Net spin moments per atom of crystals of space group R-3m

Below are net spin moments per atom of 16 crystals of space group R-3m. The values come from PBE calculations run in FLEUR. Structures were relaxed beforehand with PBEsol. The mass column is derived from the formula alone.

```
crystal      mean atomic mass (u)  net moment per atom (μB)
Co3Sn2S2                       68                      0.11
FeNi2Au                        93                      1.00
MnTe                           91                      0.00
MnFeCo3Ni3                     58                      1.40
Co3Pd2                         78                      1.18
MnGa2Pt4Re                    145                      0.71
CrFeCo4Ge2                     61                      1.24
CoAg                           83                      0.83
FeSe                           67                      0.00
NiAu                          128                      0.18
MnCo3                          58                      1.97
FeO                            36                      0.00
CoPd                           83                      1.06
Eu2Al3Ga                       76                      2.32
MnFe2Ni12Pd                    61                      1.00
Co2Ni2Pd                       68                      1.02
```

In this set, net spin moment per atom does not follow mean atomic mass in any clear way. FeSe and Co2Ni2Pd have nearly the same mean atomic mass (67 u, 68 u) but clearly different net spin moment per atom (0.00 μB, 1.02 μB).